# A comparison of maximum gap near the Fermi level and distance to the site's neighbours across point defects in crystals that contain silicon

Calculations with GFN1-xTB, performed in tblite, provide the maximum gap near the Fermi level and distance to the site's neighbours of the 9 point defects in crystals that contain silicon gathered in the following table.

```
crystal	crystal structure	defect	max. gap near the Fermi level (eV)	mean distance to neighbours (Å)
Si3N4	I-43d	O-doped, cell of 28 atoms	3.892	1.878
SiC7	P-42m	As-doped, −1% biaxial strain in the (001) plane, cell of 32 atoms	3.474	1.813
SiC	wurtzite	N-doped, +1.5% biaxial strain in the (0001) plane, cell of 36 atoms	2.568	1.938
Si5SnC6	Cm	Al-doped, cell of 48 atoms	1.841	2.104
Si4SnC5	R3m	5% N	1.792	1.952
SiC5	P3m1	As-doped, +0.75% biaxial strain in the (0001) plane, cell of 54 atoms	1.143	1.922
Si7Ge3	R3m	Al-doped, cell of 30 atoms	0.286	2.495
Si	I4_1/amd	Ga-doped, +1% biaxial strain in the (001) plane, cell of 54 atoms	0.276	2.501
SiGe	R3m	6.25% P, +0.5% biaxial strain in the (0001) plane	0.202	2.415
```

At one end of the range stands Ga-doped Si, with a distance to the site's neighbours of 2.501 Å, and at the other As-doped SiC7, with 1.813 Å. The maximum gap near the Fermi level and the distance to the site's neighbours broadly move in opposite directions: where the maximum gap near the Fermi level is larger, the distance to the site's neighbours is usually smaller. An example of an exception is provided by Al-doped Si5SnC6 and As-doped SiC5. The maximum gap near the Fermi level is larger for Al-doped Si5SnC6 (1.841 eV) than for As-doped SiC5 (1.143 eV), but the distance to the site's neighbours is larger for Al-doped Si5SnC6, at 2.104 Å against 1.922 Å. The 5 crystals that contain carbon have a mean distance to the site's neighbours of 1.946 Å, compared with 2.322 Å for the rest.